Crystals that contain arsenic: estimated Vickers hardness, transverse speed of sound and formation energy

These 9 crystals that contain arsenic are listed with their estimated Vickers hardness, transverse speed of sound and formation energy, which we calculated with PBEsol in VASP.

```
crystal	estimated Vickers hardness (GPa)	transverse speed of sound (km/s)	formation energy (eV/atom)
Al3In2As3P2 (R3m)	5.4	2.9	-0.348
Al6Sb2AsP3 (C2)	5.6	3.3	-0.345
B4AsP3 (Amm2)	23.1	6.5	-0.320
Ga4InAs5 (I-4)	5.9	2.7	-0.286
Al2In2SbAsP2 (Pmm2)	4.9	2.7	-0.251
Al4Sb2AsP (P3m1)	4.9	2.9	-0.240
Ga4SbAs3 (P3m1)	5.6	2.6	-0.228
AlIn4As5 (R3m)	4.2	2.3	-0.227
In4SbAsP2 (Pmm2)	4.0	2.2	-0.137
```

The formation energy spans from Al3In2As3P2, at -0.348 eV/atom, to In4SbAsP2, at -0.137 eV/atom. On the whole, the crystals with a higher transverse speed of sound are the ones with a lower formation energy. Compare B4AsP3 and Al3In2As3P2. The transverse speed of sound of B4AsP3 is higher (6.5 km/s against 2.9 km/s), but its formation energy is higher (-0.320 eV/atom against -0.348 eV/atom). Compare Al4Sb2AsP with Ga4InAs5 as well. The transverse speed of sound is higher for Al4Sb2AsP, 2.9 km/s against 2.7 km/s, yet the formation energy of Al4Sb2AsP is higher: -0.240 eV/atom against -0.286 eV/atom for Ga4InAs5.